Table of volume per atom, lattice parameter c and density of states near the Fermi level for crystals of space group Cmmm that contain nitrogen

We calculated the volume per atom, lattice parameter c and density of states near the Fermi level of 10 crystals of space group Cmmm that contain nitrogen with PBE in SIESTA 5.4.2. The table reports the results. The mean atomic mass in the table comes from the chemical formula, not from the calculations.

| crystal | volume per atom (Å³) | c (Å) | DOS within 0.2 eV of the Fermi level (states/eV per atom) | mean atomic mass (u) |
|---|---|---|---|---|
| HfTi3N4 | 10.26 | 3.0797 | 0.44 | 47.26 |
| TiCrN | 11.08 | 2.9180 | 0.91 | 37.96 |
| ZrHf2TiN4 | 11.42 | 3.1888 | 0.37 | 69.01 |
| Zr3HfN4 | 12.13 | 3.2483 | 0.34 | 63.52 |
| TiWN | 12.44 | 2.9579 | 0.63 | 81.90 |
| TiTaN | 13.06 | 3.0765 | 0.55 | 80.94 |
| HfTiN | 14.04 | 3.1590 | 0.47 | 80.12 |
| Al4As3N | 16.49 | 3.6019 | 0.35 | 43.34 |
| Ga4As3N | 17.76 | 3.6431 | 0.46 | 64.71 |
| In4As3N | 21.56 | 3.8283 | 0.45 | 87.26 |

The volume per atom and the lattice parameter c mostly rise together in this table. TiTaN and ZrHf2TiN4 form an exception. The volume per atom of TiTaN (13.06 Å³) is larger than that of ZrHf2TiN4 (11.42 Å³). Even so, the lattice parameter c of TiTaN (3.0765 Å) is smaller than that of ZrHf2TiN4 (3.1888 Å). Consider Al4As3N 3.6019 Å, Ga4As3N 3.6431 Å, In4As3N 3.8283 Å. These crystals differ in a single element from one group, and their lattice parameter c grows with every step down the group.